Listed below are the density and volume per atom of 10 crystals that contain sulfur, as calculated using r2SCAN and the VASP code.

| crystal | structure | density (g/cm³) | volume per atom (Å³) |
|---|---|---|---|
| Li6SeS2 | I4/mmm | 2.1 | 16.1 |
| ScGe3H3S6 | R3m | 2.3 | 25.0 |
| CaMg4PbS6O24 | P-3 | 3.4 | 12.6 |
| Sc2GaInS6 | P-6m2 | 3.5 | 22.0 |
| Sr3Ga2S6 | I4/mmm | 3.7 | 24.0 |
| InS | wurtzite | 4.4 | 27.6 |
| CoNi2S4 | spinel | 5.0 | 14.5 |
| In2Cu2Te3S | C2 | 5.8 | 27.8 |
| BaPtS3 | P6_3/mmc | 6.0 | 23.8 |
| Zr2SO | P-6m2 | 6.4 | 15.0 |

The density ranges from 2.1 g/cm³ for Li6SeS2 to 6.4 g/cm³ for Zr2SO. We find no systematic dependence of the density on the volume per atom among these crystals. Density follows directly from two quantities, the mean atomic mass and the volume per atom, as their ratio. When these are expressed in u and Å³, respectively, the factor 1.6605 converts the ratio to g/cm³. Despite a similar volume per atom, 24.0 Å³ for Sr3Ga2S6 and 23.8 Å³ for BaPtS3, the two crystals differ considerably in density: 3.7 g/cm³ and 6.0 g/cm³.